**Crystals of space group P6_3/mmc: density and mean nearest-neighbour distance**

The following 10 crystals of space group P6_3/mmc were calculated with PBE+D3(BJ) in VASP, and the table reports their density and mean nearest-neighbour distance. The mean atomic mass is not a calculated result but follows directly from the chemical formula.

| crystal | mean atomic mass (u) | density (g/cm³) | mean nearest-neighbour distance (Å) |
|---|---|---|---|
| CuO | 39.8 | 5.242 | 1.85 |
| GeC | 42.3 | 3.993 | 1.86 |
| MoO2 | 42.6 | 6.213 | 2.04 |
| Mg2SbS2 | 46.9 | 3.388 | 2.54 |
| SiSe2 | 62.0 | 5.217 | 2.55 |
| MoSe2 | 84.6 | 7.120 | 2.53 |
| W3MoSe8 | 106.6 | 8.921 | 2.53 |
| BaAgAs | 106.7 | 6.569 | 2.92 |
| ZrTe2 | 115.5 | 6.504 | 2.91 |
| SbTe | 124.7 | 5.520 | 3.04 |

- Of all entries, SbTe shows the largest mean nearest-neighbour distance (3.04 Å). At the other end stands CuO, with 1.85 Å.
- The mean atomic masses and mean nearest-neighbour distances broadly follow each other: where the mean atomic mass is higher, the mean nearest-neighbour distance is mostly larger too.
- One departure concerns W3MoSe8 and SiSe2. The mean atomic mass is 106.6 u for W3MoSe8 and 62.0 u for SiSe2, while the mean nearest-neighbour distance is 2.53 Å and 2.55 Å respectively, so the mean nearest-neighbour distance of W3MoSe8 is smaller despite the higher mean atomic mass.